Surface energy, ionisation energy and electron affinity of films that contain scandium

Here we compare 11 films that contain scandium by their surface energy, ionisation energy and electron affinity. Every value comes from an LDA calculation in VASP 6.6.1.

```
crystal           crystal structure    film  surface energy (J/m²)  ionisation energy (eV)  electron affinity (eV)
Sc2GeTe2Se2(100)               Imm2   5.6 Å                  0.292                    4.86                    4.38
LuScAlN3(010)                  Imm2   9.0 Å                  1.210                    3.80                    3.42
Cs2NaScF6(110)                Fm-3m  12.1 Å                  0.484                    8.03                    1.94
Sc3AlInN5(110)                 I4mm   8.8 Å                  1.170                    4.10                    3.18
ScAlN2(11-20)                   R3m   6.5 Å                  1.737                    4.60                    2.55
La2YScO6(010)                    Cm   3.7 Å                  0.986                    4.84                    1.70
LaYSc2O6(010)                    Cm   3.4 Å                  1.260                    5.44                    2.59
ScZnAlO4(11-20)                 R3m   4.8 Å                  1.600                    6.01                    3.10
ScInCu2O4(010)                 C2/m   4.8 Å                  1.239                    4.65                    3.91
Sc3Ga2N5(100)                  C2/m  13.9 Å                  1.855                    5.03                    4.08
ScGaN2(11-20)                  R-3m   7.7 Å                  2.597                    4.21                    3.46
```

We find no obvious pattern linking the surface energy to the electron affinity across the table.